Crystals that contain strontium: calculated band gaps

The table lists the band gaps of 10 crystals that contain strontium, as calculated with LDA in VASP. Relaxation of the crystal structures was carried out earlier with PBE. Unlike the other columns, the mean atomic mass follows directly from the formula.

| crystal | mean atomic mass (u) | band gap (eV) |
|---|---|---|
| Sr2TiNbO6 (P4/mmm) | 41.2 | 0.00 |
| SrCa2 (C2/c) | 55.9 | 0.00 |
| Ba3SrSc2Nb2O12 (P4mm) | 48.4 | 0.50 |
| SrSn2PbO6 (P4mm) | 62.8 | 0.87 |
| SrTi2SnO6 (R32) | 39.8 | 1.25 |
| Sr2H3I (P-3m1) | 50.9 | 1.72 |
| Sr2ZrTiO6 (P4mm) | 41.0 | 1.84 |
| Sr2TiSnO6 (P4/mcc) | 43.8 | 2.37 |
| SrHf2PbO6 (P4mm) | 74.8 | 2.93 |
| BaSrZrHfO6 (P2/m) | 59.1 | 3.21 |

The values show no evident connection between the band gap and the mean atomic mass.